Table of density, lattice parameter a and formation energy for crystals of space group Immm that contain lead

In this exercise we work with 18 crystals of space group Immm that contain lead, whose density, lattice parameter a and formation energy were computed at the PBE level in VASP.

```
crystal     density (g/cm³)  a (Å)  formation energy (eV/atom)
PdPb2O3                 9.8   3.62                      -0.781
CuPb2O3                 9.3   3.55                      -0.828
ZnPb2O3                 9.1   3.58                      -0.975
HgPb2Se3                8.4   4.29                      -0.372
HgPb2TeSe2              8.3   4.45                      -0.322
HgPb2Te3                8.3   4.58                      -0.245
Pb3TeSe2                7.9   4.47                      -0.504
Pb5Se4S                 7.8   4.36                      -0.562
HgPb2S3                 7.8   4.12                      -0.328
ZnPb2TeSe2              7.6   4.24                      -0.385
CdPb2Se3                7.6   4.26                      -0.527
ZnPb2Se3                7.5   4.10                      -0.465
Pb5SeS4                 7.5   4.27                      -0.545
SnPb2TeSe2              7.3   4.43                      -0.467
MgPb2TeSe2              7.0   4.30                      -0.659
SnPb2TeS2               6.9   4.32                      -0.424
Sr2PbO3                 6.5   3.54                      -1.964
Al2Pb                   6.3   3.18                       0.227
```

Comparing formation energy with density row by row, no consistent pattern appears. Compared with measurement, PBE usually gives slightly larger volumes and therefore slightly lower densities.